Mean nearest-neighbour distance, energy above the bulk and density of states near the Fermi level in sheets that contain tellurium

Using SIESTA and vdW-DF-C09, I worked out the mean nearest-neighbour distance, energy above the bulk and density of states near the Fermi level of 6 sheets that contain tellurium. The results are gathered in the table.

| crystal | form | mean nearest-neighbour distance (Å) | energy above the bulk (J/m²) | DOS within 0.2 eV of the Fermi level (states/eV per atom) |
|---|---|---|---|---|
| CoTe2 | single layer | 2.5542 | 1.0 | 0.71 |
| NbTeS | 2 layers | 2.5857 | 0.5 | 1.12 |
| HfTeS | single layer | 2.6500 | 0.4 | 0.22 |
| GaSbTeSe2 | single layer | 2.7213 | 0.4 | 0.31 |
| ZrTeSe | single layer | 2.7536 | 0.4 | 0.24 |
| NiSb2Te4 | single layer | 2.8575 | 0.6 | 0.73 |

I see a general tendency for the energy above the bulk to be higher when the density of states near the Fermi level is higher. It is a tendency, not a law. NbTeS and CoTe2 break the pattern. With 1.12 states/eV per atom, NbTeS has the higher density of states near the Fermi level (against 0.71 states/eV per atom for CoTe2), while its energy above the bulk of 0.5 J/m² is lower than the 1.0 J/m² of CoTe2.